Listed below are 11 crystals that contain tellurium together with their longitudinal speed of sound, minimum optical phonon frequency and elastic constant C44. These values were obtained from calculations with Stillinger-Weber performed in LAMMPS 22 Jul 2025. Values of the mean atomic mass were taken from the chemical formula and did not come from the calculations.

| crystal | structure | longitudinal speed of sound (km/s) | min. optical phonon at Γ (cm⁻¹) | mean atomic mass (u) | C44 (GPa) |
|---|---|---|---|---|---|
| CdHg5Te6 | P31m | 2.85 | 39.84 | 156.7 | 14 |
| Hg6Te3Se2S | P3m1 | 2.93 | 20.05 | 148.0 | 15 |
| Cd2Hg2Te3Se | R3m | 3.14 | 30.03 | 136.0 | 16 |
| Zn3Hg3Te5S | P3m1 | 3.17 | 22.06 | 122.3 | 16 |
| HgZnTe2 | P6_3mc | 3.18 | 26.37 | 130.3 | 14 |
| ZnHgTeSe | P3m1 | 3.41 | 56.52 | 118.1 | 20 |
| Cd6Te5S | P-4m2 | 3.60 | 35.80 | 112.0 | 26 |
| ZnCdTe2 | P3m1 | 3.61 | 54.03 | 108.2 | 17 |
| Zn6Te5Se | P31m | 4.03 | 63.20 | 92.4 | 21 |
| Cd5TeSeS3 | R3m | 4.31 | 41.54 | 86.5 | 30 |
| Zn3Cd2TeS4 | R3m | 5.28 | 41.63 | 67.7 | 28 |

A tendency was apparent for the longitudinal speed of sound to be lower in crystals whose mean atomic mass was higher. An exception to this tendency was HgZnTe2: its mean atomic mass was higher than that of Zn3Hg3Te5S (130.3 u against 122.3 u), yet its longitudinal speed of sound was higher (3.18 km/s against 3.17 km/s).

The highest longitudinal speed of sound in the table was found for Zn3Cd2TeS4 (5.28 km/s), the lowest for CdHg5Te6 (2.85 km/s). For the rest of the table the mean longitudinal speed of sound was 4.17 km/s, whereas for the 6 crystals that contain mercury it was 3.11 km/s. Calculations of this kind did not establish whether all of these crystals could be made, and some of them existed only on paper.